We ran PET-OMat-S calculations in UPET for 11 crystals of space group I-4 and report their formation energy, density and mean nearest-neighbour distance in the following table. Calculations of this kind do not show whether all of these crystals can be made, and some of them exist only on paper.

| crystal | formation energy (eV/atom) | density (g/cm³) | mean nearest-neighbour distance (Å) |
|---|---|---|---|
| Al4GaP5 | -0.59 | 2.64 | 2.384 |
| MnGa2S4 | -0.68 | 3.43 | 2.324 |
| Al2CuAgS4 | -0.78 | 3.65 | 2.318 |
| Si5GeN8 | -0.89 | 3.83 | 1.758 |
| In5As4P | -0.23 | 5.18 | 2.635 |
| BaFeSnTe4 | -0.45 | 5.20 | 2.816 |
| InTlAg2S4 | -0.30 | 5.33 | 2.536 |
| In2AgAuS4 | -0.37 | 5.49 | 2.524 |
| MnGaCu2Te4 | -0.20 | 5.67 | 2.605 |
| ZnCu2PbSe4 | -0.33 | 6.04 | 2.472 |
| InAu2BSe4 | -0.12 | 7.28 | 2.306 |

The density and the formation energy broadly follow each other in this table: where one is higher, the other is mostly higher. Compare Si5GeN8 and Al4GaP5: Si5GeN8 has a higher density, 3.83 g/cm³ against 2.64 g/cm³, and still its formation energy of -0.89 eV/atom is lower than the -0.59 eV/atom of Al4GaP5. Of all entries, InAu2BSe4 has the highest formation energy (-0.12 eV/atom), while Si5GeN8 has the lowest (-0.89 eV/atom).